# Elastic constant C13, volume per atom and refractive index of crystals that contain yttrium

Here 10 crystals that contain yttrium appear with their elastic constant C13, volume per atom and refractive index, each computed with PBEsol using VASP.

```
crystal	structure	C13 (GPa)	volume per atom (Å³)	long-wavelength refractive index
CsYTe2	R-3m	20	37.9	2.628
YScAl2O6	P-3m1	152	11.0	2.001
LuY2ScO6	P-6m2	99	13.9	2.057
YBi2ClO4	P4/mmm	33	16.3	2.400
YAlN2	R3m	89	14.1	2.559
LiYO2	I4_1/amd	79	12.5	1.960
YAlN2	P-4m2	131	13.9	2.539
YTaSiGeO8	I-4m2	130	11.4	2.079
YClO	P4/nmm	66	16.4	2.105
YScN2	P-4m2	122	15.9	2.621
```

The elastic constant C13 peaks at 152 GPa for YScAl2O6 and bottoms out at 20 GPa for CsYTe2. The volume per atom and the elastic constant C13 largely move in opposite directions. YScN2 and LiYO2 go against this tendency: YScN2 has the larger volume per atom (15.9 Å³ against 12.5 Å³), yet its elastic constant C13 is higher (122 GPa against 79 GPa). Crystals that contain scandium (3 of them) reach a mean elastic constant C13 of 124 GPa, against 78 GPa for the rest. Such calculations leave open whether all these crystals can be made, and several of them exist only as calculated structures.